Here are mean nearest-neighbour distance and surface energy for 9 films with (110) faces. All values come from PBEsol calculations run in the unnamed code.

| crystal | crystal structure | film | mean nearest-neighbour distance (Å) | surface energy (J/m²) |
|---|---|---|---|---|
| TiNbSi4(110) | F222 | 4.1 Å | 2.49 | 2.2 |
| Na3Bi(110) | Fm-3m | 16.1 Å | 3.20 | 0.4 |
| PaSO(110) | half-Heusler | 10.5 Å | 2.30 | -0.7 |
| Ba3ZnN2O(110) | P4/mmm | 11.5 Å | 2.24 | 0.4 |
| AlIr(110) | CsCl type | 4.2 Å | 2.58 | 2.4 |
| MnFe2Co(110) | P4/mmm | 7.8 Å | 2.38 | 3.0 |
| Ag2O3(110) | Fdd2 | 4.0 Å | 1.98 | 1.5 |
| HfNiGe(110) | half-Heusler | 10.2 Å | 2.45 | 2.4 |
| LaNiBi(110) | half-Heusler | 9.4 Å | 2.64 | 1.0 |

The surface energy of MnFe2Co(110) is highest in the table at 3.0 J/m², while that of PaSO(110) is lowest at -0.7 J/m². In this table, mean nearest-neighbour distance and surface energy don't show any clear relation.